## Calculated effective hole mass, effective electron mass and band gap of crystals of space group Cm

The table lists the effective hole mass, effective electron mass and band gap of 10 crystals of space group Cm, calculated with LDA in GPAW. Prior to these calculations, all structures were relaxed with r2SCAN+D3(BJ).

| crystal | hole mass (mₑ) | electron mass (mₑ) | band gap (eV) |
|---|---|---|---|
| AlIn7Te8 | 0.106 | 0.1 | 0.3 |
| Ga4Se3S | 0.271 | 0.1 | 0.9 |
| GaIn3Se3S | 0.175 | 0.1 | 0.4 |
| In3TeSeS | 0.172 | 0.1 | 0.4 |
| AlIn7S8 | 0.276 | 0.2 | 0.8 |
| Ga6TeSe5 | 0.198 | 0.1 | 0.6 |
| Ga6Te2Se3S | 0.266 | 0.1 | 0.7 |
| WMoSe2S2 | 0.872 | 0.6 | 0.8 |
| Ga8Te2Se3S3 | 0.312 | 0.1 | 0.7 |
| In3Se2S | 0.146 | 0.1 | 0.4 |

Ga4Se3S and AlIn7Te8 mark the two ends of the band gap range, at 0.9 eV and 0.3 eV respectively. Effective hole mass and band gap are positively correlated in this set: crystals whose effective hole mass is larger mostly have a larger band gap. This does not apply to every pair. Ga8Te2Se3S3 has a larger effective hole mass than Ga4Se3S (0.312 mₑ and 0.271 mₑ) and nevertheless a smaller band gap (0.7 eV and 0.9 eV). Measured band gaps are usually larger than those calculated with LDA. Calculations of this kind do not show whether all of these crystals can be made, and some of them exist only on paper.